Summary of elastic constant C44, Young's modulus and elastic constant C12 in crystals of space group I-43d

For 11 crystals of space group I-43d, we calculated the elastic constant C44, Young's modulus and elastic constant C12 with PET-OMat-S, using UPET 0.3.1, and collect the results here. No calculation is needed for the mean atomic mass, which the formula fixes.

```
crystal	C44 (GPa)	Young's modulus (GPa)	mean atomic mass (u)	C12 (GPa)
Si3N4	214.8	401	20.0	180
Sn3N4	77.9	112	58.9	79
Hf3P4	58.2	159	94.2	88
Hf3N4	48.2	85	84.5	136
Hf3As4	45.2	133	119.3	81
Zr3N4	41.2	62	47.1	111
Si3Sb4	24.4	40	81.6	33
Sr4P3	13.8	49	63.3	18
Sr4As3	12.0	44	82.2	15
Sr4Sn3	8.1	33	100.9	15
Sr4Pb3	1.5	16	138.9	11
```

Looking across the table, elastic constant C44 and Young's modulus mostly move together, a higher elastic constant C44 usually meaning a higher Young's modulus. Despite an elastic constant C44 of 77.9 GPa, higher than the 58.2 GPa of Hf3P4, Sn3N4 has a Young's modulus of 112 GPa, which is lower than the 159 GPa of Hf3P4. The highest elastic constant C44 in the table belongs to Si3N4 (214.8 GPa), the lowest to Sr4Pb3 (1.5 GPa).